A table of c-axis product of resistivity and mean free path and volume per atom for crystals of three elements

The table below lists the c-axis product of resistivity and mean free path and volume per atom of 7 crystals of three elements, all calculated with r2SCAN in the unnamed plane-wave code.

| crystal | structure | c-axis product of resistivity and mean free path (×10⁻¹⁶ Ω m²) | volume per atom (Å³) |
|---|---|---|---|
| AlCu2Pt | I-4m2 | 6.805 | 12.991 |
| ScTiN2 | R-3m | 9.867 | 10.297 |
| Cu2AgIr | P3m1 | 12.994 | 13.766 |
| LaHfN2 | R-3m | 18.040 | 14.308 |
| LuCu2Si2 | I4/mmm | 18.784 | 15.024 |
| TaAl3Rh2 | P4mm | 23.501 | 14.492 |
| BaMgGa3 | I-4m2 | 26.141 | 23.665 |

There is a general tendency for the c-axis product of resistivity and mean free path to be larger where the volume per atom is larger. AlCu2Pt and ScTiN2 go against this tendency: with a volume per atom of 12.991 Å³, AlCu2Pt exceeds ScTiN2 (10.297 Å³) in this respect, yet its c-axis product of resistivity and mean free path, 6.805 ×10⁻¹⁶ Ω m², is smaller than that of ScTiN2, 9.867 ×10⁻¹⁶ Ω m². The 3 crystals that contain copper have a mean c-axis product of resistivity and mean free path of 12.861 ×10⁻¹⁶ Ω m², compared with 19.387 ×10⁻¹⁶ Ω m² for the others.